Crystals that contain vanadium: calculated bulk modulus and elastic constant C44

We calculate the bulk modulus and elastic constant C44 of 7 crystals that contain vanadium with WC in SIESTA, and the table below gives the results.

```
crystal     structure  bulk modulus (GPa)  C44 (GPa)
VN            WC type              359.76      288.0
VN          rock salt              338.95      132.0
VMn         CsCl type              271.65       97.4
VH2          fluorite              194.58      106.5
VFeSb    half-Heusler              171.01       30.4
VZn3       Cu3Au type              142.14      107.2
HfVF6           Fm-3m               83.60        6.1
```

We see elastic constant C44 and bulk modulus move together in most rows: a crystal with a higher elastic constant C44 usually has a higher bulk modulus. VZn3 and VMn go against this tendency. The elastic constant C44 of VZn3 is higher (107.2 GPa against 97.4 GPa), yet its bulk modulus is lower (142.14 GPa against 271.65 GPa). Of all entries, VN (WC type) shows the highest bulk modulus (359.76 GPa) and HfVF6 the lowest bulk modulus (83.60 GPa).